# Band gaps computed for a set of crystals of two elements

The band gaps given here for 15 crystals of two elements are results of HSE03 calculations run in VASP. The structures were not relaxed with the method used here but with PBE. The mean atomic mass follows from the chemical formula alone.

```
crystal,structure,mean atomic mass (u),band gap (eV)
BN,zinc blende,12.41,5.5
SiO2,P3_221,20.03,7.2
MgS,rock salt,28.18,3.5
ScN,rock salt,29.48,0.7
Si5Ge,P31m,35.51,0.8
ZnS,P6_3mc,48.72,3.0
CaGe2,CdI2 type,61.78,0.0
MnSe,I-4m2,66.95,3.0
SiGe7,P-43m,67.06,0.6
BeTe,NiAs type,68.31,0.0
Gd2O3,P-3m1,72.50,5.2
HfN,rock salt,96.25,0.0
TaP,I4_1md,105.96,0.0
RuSb2,Pnnm,114.86,0.4
PtAs2,Pa-3,114.97,0.4
```

A larger band gap mostly goes with a lower mean atomic mass in this table. Gd2O3 has a larger band gap than ScN, 5.2 eV against 0.7 eV. Its mean atomic mass is nevertheless higher, 72.50 u against 29.48 u.